The table lists the minimum direct gaps of 11 crystals of space group P-43m, calculated with HSE06 in VASP 6.6.1. Before the properties were calculated, each structure had been relaxed at the r2SCAN level. The values of mean atomic mass were taken from the formulas and were not part of the computed results.

| crystal | minimum direct gap (eV) | mean atomic mass (u) |
|---|---|---|
| Si3P4 | 1.123 | 29.74 |
| Si7Sn | 0.745 | 39.41 |
| AlGa3P4 | 2.330 | 45.01 |
| Cu3AgCl4 | 2.230 | 55.04 |
| GaAl3As4 | 2.097 | 56.29 |
| ZnCd3O4 | 1.214 | 58.33 |
| AlIn3P4 | 2.059 | 61.92 |
| Cu3AgBr4 | 2.086 | 77.27 |
| In4AsP3 | 1.153 | 78.39 |
| TaCu3Se4 | 1.770 | 85.93 |
| In4Sb3P | 0.336 | 106.94 |

No clear relation between the mean atomic mass and the minimum direct gap was found in this table. The mean minimum direct gap was 2.162 eV among the 3 crystals that contain aluminium and 1.332 eV among those that did not.